### Computed mean nearest-neighbour distance, minimum direct gap, ionisation energy and electron affinity for a set of films with (100) faces

Here we look at 13 films with (100) faces. For each of them the table gives the mean nearest-neighbour distance, minimum direct gap, ionisation energy and electron affinity, calculated with r2SCAN in the unnamed code.

```
crystal          crystal structure    film  mean nearest-neighbour distance (Å)  minimum direct gap (eV)  ionisation energy (eV)  electron affinity (eV)
CuSbS2(100)                   Pnma   6.0 Å                                2.361                      0.3                    5.06                   4.769
GaInAg2Se4(100)                I-4  15.0 Å                                2.468                      0.8                    5.89                   5.216
GaAlAs2(100)                Pmn2_1  10.1 Å                                2.437                      1.1                    5.40                   4.271
BaAgSeF(100)                P4/nmm   6.5 Å                                2.585                      1.4                    3.57                   2.177
BeAg2SnS4(100)                 I-4  14.1 Å                                2.231                      1.7                    5.63                   3.932
ZrSO(100)                   P4/nmm  10.7 Å                                2.308                      1.9                    6.17                   4.287
Na3BiO4(100)                 I-42m   5.2 Å                                2.067                      2.2                    6.06                   3.845
Mg2SnO4(100)                  Pbam   5.2 Å                                1.949                      2.7                    6.88                   4.299
NbAlO4(100)                   P2_1  14.6 Å                                1.874                      3.0                    7.81                   4.764
TiO2(100)                     C2/m  11.5 Å                                1.837                      3.4                    7.82                   4.611
Mg5Zn2O7(100)                 C2/m   9.4 Å                                2.036                      3.4                    4.79                   2.174
BaZrO3(100)                 I4/mcm   9.0 Å                                2.152                      4.2                    6.11                   2.031
Li2GeO3(100)                Cmc2_1  14.5 Å                                1.793                      4.5                    6.47                   1.974
```

There is a tendency in the table for the mean nearest-neighbour distance to be smaller where the minimum direct gap is larger. BaAgSeF(100) and CuSbS2(100) are one example that goes against this tendency. BaAgSeF(100) has the larger minimum direct gap (1.4 eV against 0.3 eV), but its mean nearest-neighbour distance is larger: 2.585 Å against 2.361 Å. The mean nearest-neighbour distance ranges from 1.793 Å for Li2GeO3(100) to 2.585 Å for BaAgSeF(100).